A comparison of estimated Vickers hardness and mean nearest-neighbour distance for crystals of four elements

For this report, the estimated Vickers hardness and mean nearest-neighbour distance of 7 crystals of four elements were calculated with PET-OMat-S using UPET, and the results are collected in the following table.

```
crystal              estimated Vickers hardness (GPa)  mean nearest-neighbour distance (Å)
AlGa2As2N (Pm)                                    7.1                                2.185
Al2Ga3As2P3 (R3m)                                 6.7                                2.406
Al2Ga2Sb3As (Fmm2)                                4.6                                2.581
AlIn4P2N3 (R3m)                                   4.8                                2.213
Ga6As4PN (Pmm2)                                   6.5                                2.287
Al2Ga3InP6 (P-4m2)                                6.8                                2.403
Al4In4Sb5As3 (Pmm2)                               3.8                                2.659
```

- The two ends of the range of mean nearest-neighbour distance are Al4In4Sb5As3, with the largest mean nearest-neighbour distance of 2.659 Å, and AlGa2As2N, with the smallest mean nearest-neighbour distance of 2.185 Å.
- Crystals with a larger mean nearest-neighbour distance tend to have a lower estimated Vickers hardness, although this is a general tendency and not a strict rule.
- An example that breaks the trend is Al2Ga3As2P3, whose mean nearest-neighbour distance of 2.406 Å is larger than the 2.213 Å of AlIn4P2N3, but whose estimated Vickers hardness of 6.7 GPa is higher than the 4.8 GPa of AlIn4P2N3.